### Calculated mean nearest-neighbour distance and formation energy of crystals that contain gallium

The table below lists the calculated mean nearest-neighbour distance and formation energy of 10 crystals that contain gallium, obtained with PBE in VASP 6.6.1.

| crystal | mean nearest-neighbour distance (Å) | formation energy (eV/atom) |
|---|---|---|
| Ca2LiGaO4 (P4/mmm) | 2.07 | -2.0836 |
| AlGaCu2O4 (Pnnm) | 1.90 | -1.6917 |
| EuGa2Se2S2 (Pm) | 2.47 | -1.0679 |
| MgAlGaS4 (R3m) | 2.35 | -0.9002 |
| Al3Ga5As8 (P3m1) | 2.48 | -0.3890 |
| AlGa4As5 (I-4) | 2.48 | -0.3748 |
| Ga2In4Sb3As3 (P-4m2) | 2.67 | -0.1651 |
| GaFe3Mo3Ge (Pm) | 2.59 | 0.0185 |
| AlGaBSb3 (P3m1) | 2.50 | 0.1892 |
| YGa6 (Pm-3m) | 2.61 | 0.4464 |

If the rows are compared pairwise, the one with the higher formation energy usually also has the larger mean nearest-neighbour distance. Against the tendency, AlGaBSb3 combines a higher formation energy than Ga2In4Sb3As3 (0.1892 eV/atom against -0.1651 eV/atom) with a mean nearest-neighbour distance that is smaller (2.50 Å against 2.67 Å). Not all of the crystals here need be makeable, and calculations of this kind cannot settle that. Some exist only on paper.